For 10 crystals with the rock-salt structure, the maximum zone-centre phonon frequency without LO shift and entropy at 298 K given below were calculated with PET-OMAD-S, using UPET 0.3.1.

```
crystal  max. phonon at Γ, no LO shift (cm⁻¹)  entropy at 298 K (J/(K·mol of atoms))
NaCl                                   165.82                                     36
TiB                                    545.24                                     16
SrS                                    182.55                                     34
InAs                                   124.95                                     46
LaAs                                   109.63                                     45
ZrN                                    501.63                                     19
YBi                                    142.70                                     45
ScAs                                   235.23                                     30
LiCl                                   198.07                                     29
CaS                                    229.25                                     28
```

The entropy at 298 K ranges from 16 J/(K·mol of atoms) for TiB to 46 J/(K·mol of atoms) for InAs. A higher entropy at 298 K tends to accompany a lower maximum zone-centre phonon frequency without LO shift, though not in every case. InAs departs from this tendency: its entropy at 298 K is higher than that of LaAs (46 J/(K·mol of atoms) against 45 J/(K·mol of atoms)), yet its maximum zone-centre phonon frequency without LO shift is higher (124.95 cm⁻¹ against 109.63 cm⁻¹). Among the crystals, the 3 that contain arsenic average 40 J/(K·mol of atoms) in entropy at 298 K, against 30 J/(K·mol of atoms) for the remainder.